## A comparison of distance to the site's neighbours, change in volume per atom and substitution energy in point defects in crystals that contain nickel

For each of 10 point defects in crystals that contain nickel, the distance to the site's neighbours, change in volume per atom and substitution energy given in the table were obtained from SevenNet-l3i5 calculations carried out with SevenNet.

```
crystal,crystal structure,defect,mean distance to neighbours (Å),change in volume (%),substitution energy (eV)
ZrNi5,F-43m,"Nb-doped, cell of 24 atoms",2.7595,-1.03,0.96
MnZnNi6,P4/mmm,"Cu-doped, cell of 32 atoms",2.5109,-0.26,0.69
CaNiH3,cubic perovskite,"Cd-doped, cell of 35 atoms",2.6035,-0.25,2.52
Ni3Pt,Cu3Au type,"Au-doped, cell of 32 atoms",2.6092,0.23,0.78
CoNi3Si2,Pmc2_1,"Ge-doped, cell of 24 atoms",2.4495,1.17,0.79
Ni2Ge,P6_3/mmc,"Pd-doped, cell of 36 atoms",2.6302,1.41,0.17
CoNi4Ru3,P2/m,"Rh-doped, cell of 32 atoms",2.6237,1.60,0.37
Ni,fcc,"Pd-doped, cell of 27 atoms",2.5371,1.89,0.20
Co2NiS4,spinel,"Cr-doped, cell of 28 atoms",2.1599,1.92,0.40
NiPdGe,P4/nmm,"Sn-doped, cell of 24 atoms",2.6344,2.25,0.39
```

The highest substitution energy in the table belongs to Cd-doped CaNiH3, with 2.52 eV. At the other end of the range lies Pd-doped Ni2Ge, with 0.17 eV. On the whole, a higher substitution energy is accompanied by a smaller change in volume per atom. One departure from the trend concerns Cr-doped Co2NiS4 and Pd-doped Ni2Ge. With 0.40 eV against 0.17 eV, Cr-doped Co2NiS4 has the higher substitution energy, but its change in volume per atom (1.92 %) is larger than that of Pd-doped Ni2Ge (1.41 %). The comparison of Ge-doped CoNi3Si2 with Cu-doped MnZnNi6 gives a further exception. With 0.79 eV, the substitution energy of Ge-doped CoNi3Si2 is higher than the 0.69 eV of Cu-doped MnZnNi6, whereas the change in volume per atom of Ge-doped CoNi3Si2, at 1.17 %, is larger than that of Cu-doped MnZnNi6, at -0.26 %. The defects are neutral, and their energies refer to atoms exchanged with the pure elements.